### Mean nearest-neighbour distance and work function across a set of films with (11-20) faces that contain gold

The table lists the mean nearest-neighbour distance and work function of 12 films with (11-20) faces that contain gold, all calculated with PBE in Quantum ESPRESSO.

| crystal | crystal structure | film | mean nearest-neighbour distance (Å) | work function (eV) |
|---|---|---|---|---|
| AuPdSn2(11-20) | P-3m1 | 4.2 Å | 2.7280 | 4.277 |
| La2Au2SnAs(11-20) | P-6m2 | 9.4 Å | 2.8250 | 3.754 |
| AgAu(11-20) | WC type | 7.3 Å | 2.8141 | 4.698 |
| AgAu2Pd(11-20) | P-6m2 | 7.2 Å | 2.7820 | 4.765 |
| InAgAu3(11-20) | P3m1 | 9.2 Å | 2.7870 | 4.609 |
| In4AuIr(11-20) | R-3m | 9.2 Å | 2.7414 | 4.253 |
| AuPd(11-20) | R-3m | 7.2 Å | 2.7782 | 4.910 |
| Al4AuPd(11-20) | R-3m | 6.4 Å | 2.5536 | 4.509 |
| CoAuSi4(11-20) | R-3m | 5.9 Å | 2.3118 | 4.826 |
| Au2Ge2Te5(11-20) | P-3m1 | 6.3 Å | 2.7256 | 4.625 |
| ScAuGe(11-20) | P6_3mc | 4.4 Å | 2.7086 | 4.296 |
| CuAuSnBi(11-20) | P3m1 | 4.4 Å | 2.6185 | 4.298 |

The work function spans from La2Au2SnAs(11-20), at 3.754 eV, to AuPd(11-20), at 4.910 eV. In this table, mean nearest-neighbour distance and work function show no clear relation. The mean nearest-neighbour distance barely separates La2Au2SnAs(11-20) (2.8250 Å) from AgAu(11-20) (2.8141 Å). The work function does: 3.754 eV against 4.698 eV.